## Table of formation energy, maximum zone-centre phonon frequency without LO shift, minimum optical phonon frequency and density, crystals of space group C2/m

Calculation setup: PBEsol, code unnamed. The table gives formation energy, maximum zone-centre phonon frequency without LO shift, minimum optical phonon frequency and density for 6 crystals of space group C2/m.

```
crystal     formation energy (eV/atom)  max. phonon at Γ, no LO shift (cm⁻¹)  min. optical phonon at Γ (cm⁻¹)  density (g/cm³)
Ba2Nb2O7                       −2.8918                                   880                            58.50              4.3
Ti2SiGe                        −0.5691                                   351                            41.32              5.5
ZrHfO4                         −3.4985                                   768                            69.65              6.6
SnPb3S4                        −0.5376                                   232                            49.05              7.2
Mg2ZnHg3O6                     −1.3450                                   659                            78.51              8.4
W6Mo                           −0.0014                                   241                           100.60             18.2
```

Of all entries, W6Mo has the highest formation energy, at −0.0014 eV/atom. ZrHfO4 has the lowest, at −3.4985 eV/atom. Formation energy and maximum zone-centre phonon frequency without LO shift run against each other here: a higher formation energy mostly comes with a lower maximum zone-centre phonon frequency without LO shift.

Ba2Nb2O7 goes against this: its formation energy is higher than that of ZrHfO4 (−2.8918 eV/atom against −3.4985 eV/atom), yet its maximum zone-centre phonon frequency without LO shift is higher (880 cm⁻¹ against 768 cm⁻¹). Splitting the table, the 3 crystals that contain oxygen average −2.5784 eV/atom in formation energy, against −0.3694 eV/atom for all others.